### Maximum atomic spin moment and mean nearest-neighbour distance calculated for crystals of space group Fm-3m

For 13 crystals of space group Fm-3m, the maximum atomic spin moment and mean nearest-neighbour distance were calculated with PBEsol, using the unnamed plane-wave code. The results are given in the table below. The mean atomic mass column follows from the chemical formula and does not depend on the calculations.

| crystal | max. spin moment of an atom (μB) | mean atomic mass (u) | mean nearest-neighbour distance (Å) |
|---|---|---|---|
| CoSnF6 | 2.53 | 36.5 | 1.98 |
| ZrNiF6 | 1.67 | 33.0 | 1.98 |
| ZrCoF6 | 2.56 | 33.0 | 2.00 |
| ZrMnF6 | 4.17 | 32.5 | 2.02 |
| Pr2TiZnO6 | 1.97 | 49.1 | 2.08 |
| La2TiNiO6 | 1.50 | 48.0 | 2.08 |
| Sr2TiRuO6 | 1.12 | 42.0 | 2.10 |
| Ba2AlRuO6 | 1.46 | 49.9 | 2.12 |
| ZrRuPb2O6 | 1.03 | 70.3 | 2.15 |
| MnFe3 | 2.14 | 55.6 | 2.41 |
| La2VFeS6 | 1.98 | 57.7 | 2.44 |
| MnFePt6 | 3.69 | 160.2 | 2.73 |
| CoPt7 | 2.11 | 178.1 | 2.74 |

Of the crystals in the table, ZrMnF6 has the largest maximum atomic spin moment, at 4.17 μB, and ZrRuPb2O6 has the smallest, at 1.03 μB. Knowing the mean atomic mass of a crystal in this table says little about its maximum atomic spin moment. The mean maximum atomic spin moment is 3.33 μB for the 3 crystals that contain manganese, and 1.79 μB for all the others. Although ZrNiF6 and ZrMnF6 share almost the same mean atomic mass (33.0 u against 32.5 u), the maximum atomic spin moment of ZrNiF6 is 1.67 μB and that of ZrMnF6 is 4.17 μB.